# Calculated formation energy and band gap of crystals of space group Cm that contain oxygen

For 7 crystals of space group Cm that contain oxygen we have calculated the formation energy and band gap with PBE, using VASP, and the results are collected in the following table. The mean atomic mass in the table is not a result of the calculations. It follows directly from the formula.

| crystal | formation energy (eV/atom) | band gap (eV) | mean atomic mass (u) |
|---|---|---|---|
| MnFeSO | -0.774 | 0.0 | 39.7 |
| MgSnO3 | -1.912 | 1.1 | 38.2 |
| HfGe2SnO8 | -2.042 | 2.1 | 47.5 |
| YGa2InO6 | -2.116 | 2.0 | 43.9 |
| GdYIn2O6 | -2.468 | 2.5 | 57.2 |
| Mg6Al3GaO12 | -2.619 | 3.3 | 22.2 |
| La2TaPO8 | -2.873 | 2.5 | 51.5 |

On the whole, the band gap is smaller where the formation energy is higher. This is a tendency, not a strict law. Exceptions exist, and HfGe2SnO8 and YGa2InO6 provide one. Although HfGe2SnO8 has the higher formation energy of the two, -2.042 eV/atom against -2.116 eV/atom, its band gap of 2.1 eV is larger than that of YGa2InO6, 2.0 eV. The formation energy spans a range from -2.873 eV/atom for La2TaPO8 up to -0.774 eV/atom for MnFeSO.